Calculated surface energy, density of states near the Fermi level, mean nearest-neighbour distance and work function of films that contain iridium

Listed: surface energy, density of states near the Fermi level, mean nearest-neighbour distance and work function of 9 films that contain iridium. All values were calculated with PBE in GPAW.

```
crystal	crystal structure	film	surface energy (J/m²)	DOS within 0.2 eV of the Fermi level (states/eV per atom)	mean nearest-neighbour distance (Å)	work function (eV)
Rh2Ir(11-20)	CdI2 type	5.4 Å	2.63	2.11	2.57	4.846
IrRu(11-20)	WC type	6.8 Å	3.18	1.47	2.60	4.609
IrO2(001)	rutile	8.0 Å	2.45	0.87	1.93	4.998
CoIrSiGe(100)	P2_1	9.3 Å	1.53	0.83	2.34	4.564
IrW(001)	Pmma	19.4 Å	2.48	0.76	2.72	5.066
TiIrSi2(010)	Pmc2_1	14.0 Å	1.52	0.64	2.41	4.679
IrTe2(10-10)	CdI2 type	13.6 Å	0.68	0.61	2.62	4.691
Al4CuIr(100)	I422	6.1 Å	1.48	0.40	2.48	4.332
Ir2B3(100)	C2/m	20.9 Å	1.26	0.28	1.99	5.316
```

The largest work function in the table is found for Ir2B3(100) (5.316 eV), the smallest for Al4CuIr(100) (4.332 eV). The density of states near the Fermi level does not follow the work function in any clear way here.